Here are 19 crystals that contain silicon. The columns show densities of states near the Fermi level. These are calculated values. The method is PBE, and the program is Quantum ESPRESSO. Before these calculations, the structures were relaxed. The method for that step was PBEsol. The mean atomic mass comes straight from the chemical formula. It is not part of the calculations.

| crystal | DOS within 0.2 eV of the Fermi level (states/eV per atom) | mean atomic mass (u) |
|---|---|---|
| Pt4SiGe (C2/m) | 0.25 | 146.84 |
| Ta3PtSi4 (Pm) | 0.50 | 106.28 |
| NiPtIr2Si4 (Pm) | 0.17 | 93.82 |
| ZrHfSi2 (Pmn2_1) | 0.23 | 81.47 |
| ZrVIrSi2 (I-4m2) | 0.61 | 78.11 |
| Co2PtIrSi4 (Pm) | 0.26 | 77.19 |
| CoPdMo2Si2 (R-3m) | 0.66 | 68.90 |
| Co2Pd2PtSi5 (P4mm) | 0.50 | 66.62 |
| Co2PdPtSi4 (Pm) | 0.26 | 66.46 |
| TaSi2Ge2C (P3m1) | 0.34 | 65.73 |
| MoSiGe (P4/nmm) | 0.13 | 65.55 |
| Ni3Pd2RuSi3 (Amm2) | 0.46 | 63.80 |
| ZrNb2RuSi4 (Pm) | 0.59 | 61.31 |
| Co2NiPtSi4 (Pm) | 0.23 | 60.50 |
| ZrNiSi2 (Pmn2_1) | 0.30 | 51.52 |
| Ta2Si3C5 (R3m) | 0.20 | 50.62 |
| ZrTiVSi3 (Amm2) | 0.47 | 45.71 |
| VSi2 (P6_422) | 0.58 | 35.70 |
| Si7C3 (Imm2) | 0.18 | 23.26 |

Among these crystals, CoPdMo2Si2 has the highest density of states near the Fermi level. MoSiGe has the lowest one. The density of states near the Fermi level and the mean atomic mass show no clear relation in this table. Averages help here. The 3 crystals that contain vanadium reach a mean density of states near the Fermi level of 0.55 states/eV per atom. The rest give a mean of 0.33 states/eV per atom.